# The distance to the site's neighbours and change in volume per atom of point defects in crystals that contain selenium

For 10 point defects in crystals that contain selenium I calculated the distance to the site's neighbours and change in volume per atom with CHGNet 0.3.0+D3(BJ), running the calculations in the chgnet package. The results are in the table that follows.

| crystal | crystal structure | defect | mean distance to neighbours (Å) | change in volume (%) |
|---|---|---|---|---|
| Bi2Se3 | R-3m | 16.7% Cl, −1% biaxial strain in the (0001) plane | 2.851 | 1.0 |
| Zn2TeSe | P-4m2 | 12.5% Sb | 2.593 | −0.5 |
| WMoTeSe3 | P3m1 | Ta-doped, cell of 24 atoms | 2.581 | 0.2 |
| WSeS | Cm | 12.5% As | 2.542 | −0.6 |
| W2TeSe2S | P3m1 | 5.56% P | 2.449 | −0.3 |
| MgCd2Te2Se | P3m1 | As-doped, cell of 24 atoms | 2.593 | −1.5 |
| Hg3AsSe4I | P6_3mc | Sb-doped, cell of 36 atoms | 2.750 | −1.0 |
| InSe | R3m | Pd-doped, cell of 28 atoms | 2.510 | −2.0 |
| Mo2TeSeS2 | P3m1 | P-doped, cell of 24 atoms | 2.424 | −1.6 |
| MoSeS | R3m | 25% Cl, −3% biaxial strain in the (0001) plane | 2.479 | 1.3 |

- Knowing the distance to the site's neighbours of a crystal in this table tells me little about its change in volume per atom.
- The distance to the site's neighbours of Ta-doped WMoTeSe3 (2.581 Å) is close to that of As-doped MgCd2Te2Se (2.593 Å). Their changes in volume per atom, however, differ clearly, at 0.2 % and −1.5 %.
- The distance to the site's neighbours ranges from 2.424 Å for P-doped Mo2TeSeS2 to 2.851 Å for Bi2Se3 with 16.7% Cl.
- The 4 crystals that contain sulfur have a mean distance to the site's neighbours of 2.474 Å, the others one of 2.646 Å.